All 10 crystals of two elements in the table were run through UPET with PET-MAD-S 1.6 to obtain their minimum optical phonon frequency and shear modulus.

\begin{tabular}{lrrr}
\hline
crystal & structure & min. optical phonon at Γ (cm⁻¹) & shear modulus (GPa) \\
\hline
WMo & Cmmm & 128.5 & 111.3 \\
Al2In & CdI2 type & 51.4 & 11.2 \\
CuAu6 & R-3m & 22.8 & 23.8 \\
Mg5Cd3 & Pmm2 & 48.9 & 22.8 \\
Ge7Pb & P3m1 & 33.9 & 30.1 \\
InF3 & ReO3 type & 119.1 & 36.9 \\
Mg2Cu5 & I4/mmm & 100.1 & 34.2 \\
AlN & NiAs type & 202.0 & 189.4 \\
PtP2 & Pa-3 & 118.7 & 110.8 \\
TcO3 & ReO3 type & 278.4 & 127.3 \\
\hline
\end{tabular}

There is a general tendency for a higher shear modulus to come with a higher minimum optical phonon frequency. Not every pair follows the tendency. The shear modulus of CuAu6 is higher than that of Al2In (23.8 GPa versus 11.2 GPa), while its minimum optical phonon frequency of 22.8 cm⁻¹ is lower than the 51.4 cm⁻¹ of Al2In.